# Films that contain phosphorus: ionisation energy, mean nearest-neighbour distance and minimum direct gap

Below are the ionisation energy, mean nearest-neighbour distance and minimum direct gap of 14 films that contain phosphorus, each calculated with r2SCAN using VASP.

| crystal | crystal structure | film | ionisation energy (eV) | mean nearest-neighbour distance (Å) | minimum direct gap (eV) |
|---|---|---|---|---|---|
| B2PN(11-20) | R3m | 5.8 Å | 5.55 | 1.57 | 1.481 |
| CuPN2(110) | I-42d | 9.3 Å | 5.62 | 1.71 | 1.885 |
| Al2PN(11-20) | P3m1 | 5.2 Å | 5.57 | 1.96 | 2.049 |
| Ga2PN(11-20) | R3m | 5.3 Å | 5.39 | 2.01 | 1.094 |
| Al4GaAsP4(010) | Cm | 3.9 Å | 6.13 | 2.29 | 2.637 |
| CdP2(010) | Pna2_1 | 8.2 Å | 5.00 | 2.31 | 1.041 |
| AlP(110) | zinc blende | 11.6 Å | 5.97 | 2.34 | 2.010 |
| Al2AsP(100) | Pmn2_1 | 5.9 Å | 5.87 | 2.35 | 1.692 |
| AlGaAsP(11-20) | P3m1 | 5.9 Å | 5.74 | 2.36 | 1.355 |
| GaInP2(11-20) | P3m1 | 8.0 Å | 5.65 | 2.38 | 2.131 |
| Al4Sb2AsP(010) | Cm | 8.3 Å | 5.36 | 2.45 | 1.476 |
| CaZn2P2(10-11) | P-3m1 | 9.2 Å | 5.06 | 2.46 | 1.295 |
| AlInSbP(11-20) | R3m | 6.5 Å | 5.31 | 2.47 | 0.754 |
| Sr3P4(010) | Fdd2 | 12.9 Å | 3.33 | 2.58 | 1.132 |

As a rule, the ionisation energy is higher where the minimum direct gap is larger, with some exceptions. Al2PN(11-20) and Al2AsP(100) do not fit the tendency. With 2.049 eV against 1.692 eV, Al2PN(11-20) has the larger minimum direct gap, while its ionisation energy of 5.57 eV is lower than the 5.87 eV of Al2AsP(100).